The table lists the change in volume per atom, distance to the site's neighbours and substitution energy of 10 point defects in crystals that contain selenium, calculated with SevenNet-l3i5 in SevenNet.

```
crystal      crystal structure                                                              defect  change in volume (%)  mean distance to neighbours (Å)  substitution energy (eV)
Cu2ZnSnSe4                 I-4                                          Sb-doped, cell of 32 atoms                  4.22                            2.802                      1.39
Mg4P2Se                 P4/mmm                                          Te-doped, cell of 28 atoms                  2.69                            2.801                      1.35
Mg4Se3S                     Pm                                          Sb-doped, cell of 32 atoms                  2.68                            2.733                      2.65
GaCuSe2                  I-42d                                          Tl-doped, cell of 32 atoms                  2.05                            2.699                      1.15
CuAgHgSiSe4                I-4                                          Bi-doped, cell of 32 atoms                  1.40                            2.893                      0.14
Pd3Se4                I4_1/amd                                          Te-doped, cell of 28 atoms                  1.28                            2.701                     -0.04
ZnHgSe2                    R3m  In-doped, −1% biaxial strain in the (0001) plane, cell of 28 atoms                  0.07                            2.615                     -0.93
Cd6Te2Se3S                P3m1                                          Br-doped, cell of 36 atoms                 -0.12                            2.918                     -0.62
Li3PSe4                  I-42m                                          Zn-doped, cell of 32 atoms                 -0.68                            2.500                      0.95
Sn3Pb4Se5S2               Imm2                                          Al-doped, cell of 28 atoms                 -1.25                            2.699                     -0.25
```

The substitution energy was highest for Sb-doped Mg4Se3S, with 2.65 eV, and lowest for In-doped ZnHgSe2, with -0.93 eV. A larger change in volume per atom tended to go with a higher substitution energy. Against this, Te-doped Pd3Se4 had a larger change in volume per atom than Zn-doped Li3PSe4 (1.28 % and -0.68 %), while its substitution energy was lower (-0.04 eV and 0.95 eV). The defects were neutral, and their energies refer to atoms exchanged with the pure elements.